Table of formation energy, density and elastic constant C13 for crystals that contain beryllium

Below are 12 crystals that contain beryllium with their formation energy, density and elastic constant C13. Each value was calculated in UPET with PET-OMat-S+D3(BJ).

```
crystal             formation energy (eV/atom)  density (g/cm³)  C13 (GPa)
Zn2BeS3 (P3m1)                         -0.9211            3.712         47
Zn2BeS3 (R3m)                          -0.9194            3.711         45
Zn2BeSeS2 (P3m1)                       -0.7993            4.205         44
MgZn3Be2Se6 (P31m)                     -0.7686            4.698         37
Be3HgSeS3 (P3m1)                       -0.7194            4.881         44
ZnBe3Te2S2 (R3m)                       -0.5951            4.463         34
BaBeTe2 (P3m1)                         -0.5498            4.793         21
ZnBeTeSe (P3m1)                        -0.5031            5.257         30
Be2AsI (P3m1)                          -0.1500            4.378         12
NaBeBi (P6_3/mmc)                       0.0593            5.681        -10
Be2SbI (P3m1)                           0.0996            4.628          3
Be2BiI (P3m1)                           0.2813            5.832          0
```

The highest elastic constant C13 belongs to Zn2BeS3 (P3m1) (47 GPa). The lowest elastic constant C13 belongs to NaBeBi (-10 GPa). The table shows a trend. Where the elastic constant C13 is higher, the formation energy is mostly lower. The trend does not hold for Be3HgSeS3 and MgZn3Be2Se6. Elastic constant C13: 44 GPa for Be3HgSeS3, 37 GPa for MgZn3Be2Se6. Formation energy: -0.7194 eV/atom for Be3HgSeS3, -0.7686 eV/atom for MgZn3Be2Se6. So Be3HgSeS3 has the higher elastic constant C13, but its formation energy is higher. The 5 crystals that contain sulfur have a mean elastic constant C13 of 43 GPa. The others have a mean of 13 GPa. Going down the group for one element, the elastic constant C13 falls without a break: Be2AsI 12 GPa, Be2SbI 3 GPa, Be2BiI 0 GPa.